# Crystals of space group P3m1, computed band gap and effective electron mass

The table lists band gap and effective electron mass for 10 crystals of space group P3m1. All values were calculated with mBJ in VASP. The crystal structures were relaxed beforehand with PBEsol, a different method.

```
crystal      band gap (eV)  electron mass (mₑ)
MgSnN2                0.69                0.17
HgPbSeS               1.20                0.21
HgPbS2                1.61                0.31
LiInS2                1.86                0.29
LiGaS2                1.93                0.30
LuCuPI                2.08                0.48
Zn8SeS7               3.14                0.27
ZrHfTiPb3O9           3.36                1.98
YGaO3                 3.47                0.42
ScGa2InO6             4.08                0.36
```

Sorted by band gap, the crystals show a mostly rising effective electron mass. A crystal with a larger band gap usually has a larger effective electron mass. Compare Zn8SeS7 and HgPbS2. For Zn8SeS7, the band gap is 3.14 eV, for HgPbS2 it is 1.61 eV. So the band gap of Zn8SeS7 is larger. But the effective electron mass of Zn8SeS7, 0.27 mₑ, is smaller than that of HgPbS2, 0.31 mₑ. ZrHfTiPb3O9 has the largest effective electron mass in the table, 1.98 mₑ. The smallest effective electron mass belongs to MgSnN2, with 0.17 mₑ.